**Crystals that contain oxygen: minimum direct gaps**

We calculate the minimum direct gaps of 7 crystals that contain oxygen with HSE06, running the unnamed code, and collect the results in this table. All structures use geometries that r2SCAN relaxed beforehand. The mean atomic mass column needs only the formula of each crystal, not a calculation.

| crystal | minimum direct gap (eV) | mean atomic mass (u) |
|---|---|---|
| LaYO3 (P-6m2) | 3.511 | 55 |
| ZrGeO4 (Pmn2_1) | 3.780 | 38 |
| GeO2 (Pbcn) | 3.984 | 35 |
| Ca2ZrHfO6 (Fm-3m) | 5.090 | 45 |
| ZrHfO4 (Pc) | 5.858 | 56 |
| SrHfO3 (R-3) | 6.249 | 63 |
| HfO2 (Pbcn) | 6.467 | 70 |

The minimum direct gap ranges from 3.511 eV for LaYO3 to 6.467 eV for HfO2. The data show a tendency for the mean atomic mass to follow the minimum direct gap, so crystals with a larger minimum direct gap mostly show a higher mean atomic mass. Compare GeO2 with LaYO3: GeO2 has a larger minimum direct gap (3.984 eV against 3.511 eV), and still its mean atomic mass is lower (35 u against 55 u).